The values below are calculated, not measured. They give the minimum direct gaps of 6 crystals of space group R-3 that contain oxygen, from PBEsol runs in Elk. The calculations do not give the mean atomic mass. We obtain it from the formula.

| crystal | minimum direct gap (eV) | mean atomic mass (u) |
|---|---|---|
| Na2SnTeO6 | 1.28 | 39 |
| GaInO3 | 1.86 | 47 |
| MgSnO3 | 2.92 | 38 |
| Na2WSnO6 | 3.06 | 44 |
| MgTiO3 | 3.63 | 24 |
| Sc2O3 | 4.13 | 28 |

- Of all crystals here, Sc2O3 has the largest minimum direct gap. Its value is 4.13 eV. The smallest minimum direct gap belongs to Na2SnTeO6, with 1.28 eV.
- Crystals with a larger minimum direct gap mostly have a lower mean atomic mass. There are exceptions.
- Na2SnTeO6 and GaInO3 are a counterexample. With 1.86 eV against 1.28 eV, GaInO3 has the larger minimum direct gap. But its mean atomic mass is higher: 47 u, against 39 u for Na2SnTeO6.